Calculations with PBEsol, run in SIESTA 5.4.2, provide the mean nearest-neighbour distance, surface energy and band gap of the 14 films that contain fluorine below.

| crystal | crystal structure | film | mean nearest-neighbour distance (Å) | surface energy (J/m²) | band gap (eV) |
|---|---|---|---|---|---|
| CsSO2F(010) | Pnma | 9.5 Å | 1.86 | 0.22 | 3.73 |
| Li2F(11-20) | CdI2 type | 5.8 Å | 1.89 | 0.60 | 0.00 |
| MgF2(100) | rutile | 4.6 Å | 1.94 | 0.88 | 6.35 |
| CsAsF6(11-20) | R-3 | 3.7 Å | 1.95 | 0.12 | 5.00 |
| MgZnF4(100) | P-42_1m | 7.1 Å | 1.97 | 0.80 | 4.80 |
| FeNiF4(010) | Cmmm | 13.4 Å | 2.01 | 0.48 | 0.00 |
| CaF2(010) | Pmc2_1 | 4.2 Å | 2.18 | 0.67 | 5.88 |
| CdF2(110) | fluorite | 9.7 Å | 2.30 | 0.71 | 2.71 |
| NaF(001) | rock salt | 6.9 Å | 2.31 | 0.34 | 6.04 |
| ZnCdPF(11-20) | P-6m2 | 8.1 Å | 2.33 | 0.36 | 0.87 |
| SrF2(311) | fluorite | 10.6 Å | 2.37 | 1.01 | 5.76 |
| PbF2(010) | Pnma | 7.7 Å | 2.38 | 0.42 | 4.30 |
| Na2ClF(110) | P4/mmm | 10.6 Å | 2.46 | 0.08 | 5.25 |
| BaSrI2F2(11-20) | R-3m | 6.4 Å | 2.83 | 0.24 | 3.29 |

In these crystals, the surface energy does not follow the band gap in any clear way.